# Crystals of space group P2/m: calculated density and volume per atom

The density and volume per atom of 13 crystals of space group P2/m were calculated with PBEsol in VASP 6.6.1, and the results are collected in the following table. Note that the column for the mean atomic mass comes from the formula alone and not from the calculations.

```
crystal       mean atomic mass (u)  density (g/cm³)  volume per atom (Å³)
Si2GeSnO8                     31.3             5.60                  9.27
Co2PdPbO4                     61.9             9.12                 11.28
Nb3WO8                        49.2             7.12                 11.48
NaAgO4                        32.5             4.45                 12.12
WSiGe4O8                      45.0             5.77                 12.95
Al6CoCu4Rh                    48.2             5.94                 13.45
LiMgGa2                       42.7             4.22                 16.80
LaAlAu3Si                    130.8            11.42                 19.03
Al2GaTl                       82.0             6.81                 19.99
CrAgSnS4                      58.1             4.80                 20.10
Ge2Sn4Te3Se3                 103.3             6.39                 26.85
VBiTe4                       128.4             7.45                 28.63
MgGaTe2I                      95.2             5.05                 31.33
```

The volume per atom is largest for MgGaTe2I, at 31.33 Å³, and smallest for Si2GeSnO8, at 9.27 Å³. As a rule, though not without exceptions, a higher mean atomic mass goes together with a larger volume per atom in this table. A case that runs against it is Co2PdPbO4, whose mean atomic mass of 61.9 u exceeds the 42.7 u of LiMgGa2, while its volume per atom of 11.28 Å³ is smaller than the value for LiMgGa2, 16.80 Å³.

We should add that calculations like these do not establish that all of the crystals can be made. Some of them exist only on paper.